Calculations with LAK, run in VASP, provide the Fermi velocity and density of states near the Fermi level of the 14 crystals that contain nickel in the table below. PBE provides the relaxed crystal structures that these calculations start from. Unlike the other columns, the mean atomic mass comes from the formula alone, not from the calculations.

| crystal | structure | mean Fermi velocity (×10⁵ m/s) | mean atomic mass (u) | DOS within 0.2 eV of the Fermi level (states/eV per atom) |
|---|---|---|---|---|
| NiPt | CsCl type | 3.6 | 126.89 | 1.5 |
| NiRu | P4/mmm | 4.2 | 79.88 | 1.2 |
| Ni3Pt | Cu3Au type | 2.9 | 92.79 | 1.1 |
| NbNiWMo | F-43m | 2.9 | 107.85 | 1.1 |
| VNi2 | Immm | 3.5 | 56.11 | 0.8 |
| NiSb | zinc blende | 7.0 | 90.23 | 0.8 |
| TiAlCoNi | Pmmm | 3.1 | 48.12 | 0.8 |
| GaNi2Ru | Heusler | 4.2 | 72.04 | 0.7 |
| FeCoNi2 | Pmm2 | 3.7 | 58.04 | 0.6 |
| AlNiCuW | P4mm | 4.4 | 83.27 | 0.5 |
| NiSi | zinc blende | 8.6 | 43.39 | 0.5 |
| TiAlCoNi | P4mm | 4.5 | 48.12 | 0.4 |
| BeFeNi2 | P4/mmm | 5.8 | 45.56 | 0.4 |
| Al2Ni | Immm | 7.5 | 37.55 | 0.3 |

As a rule, the Fermi velocity is lower where the density of states near the Fermi level is higher. The tendency does not hold for NiRu and TiAlCoNi (Pmmm). Although NiRu has a higher density of states near the Fermi level (1.2 states/eV per atom against 0.8 states/eV per atom), its Fermi velocity is higher than that of TiAlCoNi (Pmmm) (4.2 ×10⁵ m/s against 3.1 ×10⁵ m/s).

These calculations leave open whether every crystal here can be made. Some of them exist only on paper.